# Volume per atom, product of resistivity and mean free path and density of elemental crystals

Take 7 elemental crystals. Their volume per atom, product of resistivity and mean free path and density, as listed below, were obtained from TPSS calculations in VASP 6.6.1.

| crystal | structure | volume per atom (Å³) | resistivity × mean free path (×10⁻¹⁶ Ω m²) | density (g/cm³) |
|---|---|---|---|---|
| Rh | fcc | 13.8 | 3.234 | 12.42 |
| Pt | fcc | 15.3 | 3.583 | 21.11 |
| Ta | bcc | 17.9 | 4.224 | 16.79 |
| Mo | bcc | 15.7 | 6.106 | 10.17 |
| W | bcc | 16.0 | 8.209 | 19.09 |
| Au | fcc | 17.5 | 8.509 | 18.73 |
| Sr | bcc | 53.7 | 31.234 | 2.71 |

Sr has the largest product of resistivity and mean free path here, 31.234 ×10⁻¹⁶ Ω m². Rh has the smallest, 3.234 ×10⁻¹⁶ Ω m². Put the product of resistivity and mean free path next to the volume per atom. Where the product of resistivity and mean free path is larger, the volume per atom is mostly larger as well. Not every pair follows this. For W, the product of resistivity and mean free path is 8.209 ×10⁻¹⁶ Ω m², above the 4.224 ×10⁻¹⁶ Ω m² of Ta. But the volume per atom of W is 16.0 Å³, which is smaller than the 17.9 Å³ of Ta.